### Calculated maximum atomic spin moment, maximum shift of a host atom, gap between filled and empty levels and defect formation energy of point defects in crystals that contain calcium

The following table holds calculated maximum atomic spin moment, maximum shift of a host atom, gap between filled and empty levels and defect formation energy for 6 point defects in crystals that contain calcium. We run all calculations with PBEsol in the unnamed plane-wave code.

```
crystal     crystal structure                                      defect  max. spin moment of an atom (μB)  max. shift of a host atom (Å)  gap between filled and empty levels (eV)  defect formation energy (eV)
CaSO4                    Cmcm                Ca vacancy, cell of 47 atoms                               0.1                            0.2                                      0.00                          11.1
CaSeO4                 I4_1/a                Ca vacancy, cell of 23 atoms                               0.2                            0.2                                      0.00                          11.1
CaCl2O4                     –         Ca vacancy, sheet, cell of 27 atoms                               0.1                            0.5                                      0.00                           8.1
CaMo2PbO8                 I-4            H interstitial, cell of 25 atoms                               0.4                            0.5                                      0.34                           1.0
CaFeSeO                  Pnma           Fe interstitial, cell of 33 atoms                               2.9                            0.8                                      0.28                           2.5
CaCdBi4O12                 Pm  Bi vacancy (site 1 of 2), cell of 35 atoms                               0.6                            0.9                                      0.02                          10.0
```

As a rule, where the defect formation energy is higher, the gap between filled and empty levels is smaller. One departure is seen for the Bi vacancy in CaCdBi4O12, whose defect formation energy of 10.0 eV is higher than the 8.1 eV of the Ca vacancy in CaCl2O4, while its gap between filled and empty levels of 0.02 eV is larger than the 0.00 eV of the Ca vacancy in CaCl2O4.

Defect energies on this page are for neutral defects, with atoms exchanged with the pure elements.